We consider 18 films that contain arsenic. For each of them, minimum direct gap and ionisation energy were calculated with LDA, using CP2K 2026.2. All crystal structures had been optimized with PBE before the calculations.

| crystal | crystal structure | film | minimum direct gap (eV) | ionisation energy (eV) |
|---|---|---|---|---|
| Al2In3Sb3As2(100) | Imm2 | 8.9 Å | 0.64 | 4.8 |
| Ga6Sb3AsP2(10-10) | P31m | 12.5 Å | 0.51 | 4.8 |
| Al4GaAsP4(010) | Cm | 7.9 Å | 1.46 | 5.7 |
| Al3Ga2As5(11-20) | R3m | 4.1 Å | 1.93 | 5.5 |
| Al4GaAs5(11-20) | R3m | 6.1 Å | 0.39 | 5.4 |
| In5Sb3As2(100) | I-4m2 | 6.9 Å | 0.37 | 4.8 |
| AlGa5As6(010) | Cm | 6.1 Å | 0.60 | 5.2 |
| In5As4N(11-20) | R3m | 8.5 Å | 0.56 | 5.2 |
| Al3SbAsP(11-20) | P3m1 | 4.1 Å | 1.95 | 5.7 |
| Al2Ga3As5(100) | Imm2 | 8.1 Å | 1.10 | 5.2 |
| In3AsP2(11-20) | P3m1 | 4.3 Å | 1.70 | 5.5 |
| Ga6As5P(010) | Cm | 12.1 Å | 0.88 | 5.0 |
| Al3Ga2As2P3(100) | Imm2 | 4.0 Å | 2.01 | 5.8 |
| GaInAs2(11-20) | P3m1 | 4.2 Å | 1.70 | 5.5 |
| Ga5As2P3(11-20) | R3m | 5.9 Å | 0.57 | 5.4 |
| Al5AsP4(11-20) | R3m | 3.9 Å | 2.21 | 6.1 |
| Al2Ga2SbAs3(11-20) | R3m | 4.1 Å | 1.70 | 5.4 |
| YZnAsO(100) | P4/nmm | 7.9 Å | 0.88 | 3.8 |

There is a general trend between the ionisation energy and the minimum direct gap. It is not strict, but a higher ionisation energy mostly means a larger minimum direct gap. An example against the trend is Al4GaAs5(11-20) compared with YZnAsO(100). With 5.4 eV against 3.8 eV, Al4GaAs5(11-20) has the higher ionisation energy. Its minimum direct gap, however, is smaller: 0.39 eV against 0.88 eV. Likewise, Ga5As2P3(11-20) does not follow the tendency when set beside Ga6As5P(010). Its ionisation energy of 5.4 eV is higher than the 5.0 eV of Ga6As5P(010). Its minimum direct gap of 0.57 eV is nevertheless smaller than the 0.88 eV of Ga6As5P(010).